### Calculated density, net spin moment per atom and mean nearest-neighbour distance for crystals of four elements

For 12 crystals of four elements I calculated the density, net spin moment per atom and mean nearest-neighbour distance with PBE, using GPAW, and collected the results below. Mean atomic mass comes from the formula alone, not from the calculations.

```
crystal	structure	density (g/cm³)	net moment per atom (μB)	mean nearest-neighbour distance (Å)	mean atomic mass (u)
LiMn4CuS8	F-43m	3.87	0.72	2.3111	39.1
FeCuC2O6	R-3	4.04	0.50	1.4663	23.9
NaMnFeO4	Imma	4.09	0.27	1.9823	28.3
Ba2ZrVS6	P-3m1	4.20	0.06	2.6120	60.9
CrCu2SnS4	I-42m	4.26	0.26	2.3139	53.3
SrCoSeO2	P4/mmm	5.37	0.00	2.2676	51.5
Sr2MnFeO6	Fm-3m	5.48	0.70	2.0939	38.2
Zr2FeCuO6	R3	5.50	0.50	2.0433	39.8
Mn2GaAg4Si	R-3m	8.08	1.01	2.7607	79.9
MnFeNi9Pd	P4mm	8.93	1.01	2.5066	62.1
FeNiPdPt	Pmmm	12.62	1.18	2.6613	104.0
GaNiPtRe	F-43m	14.76	0.26	2.6505	127.4
```

The highest density belongs to GaNiPtRe (14.76 g/cm³), the lowest to LiMn4CuS8 (3.87 g/cm³). As a rule, though with exceptions, the density is higher where the mean atomic mass is higher. This does not hold for Ba2ZrVS6 and Sr2MnFeO6, though: the mean atomic mass of Ba2ZrVS6 is higher (60.9 u compared with 38.2 u), yet its density is lower than that of Sr2MnFeO6 (4.20 g/cm³ compared with 5.48 g/cm³). Density is mean atomic mass over volume per atom. For Ba2ZrVS6 the atoms are heavier than for Sr2MnFeO6, but the volume per atom is larger too, 24.08 Å³ against 11.58 Å³, and by enough to make Ba2ZrVS6 the less dense of the two. 3 of the crystals contain nickel. Their density averages 12.10 g/cm³, while the others come to 4.99 g/cm³. Ba2ZrVS6 and MnFeNi9Pd are close in mean atomic mass, 60.9 u against 62.1 u. In density they sit well apart, 4.20 g/cm³ against 8.93 g/cm³.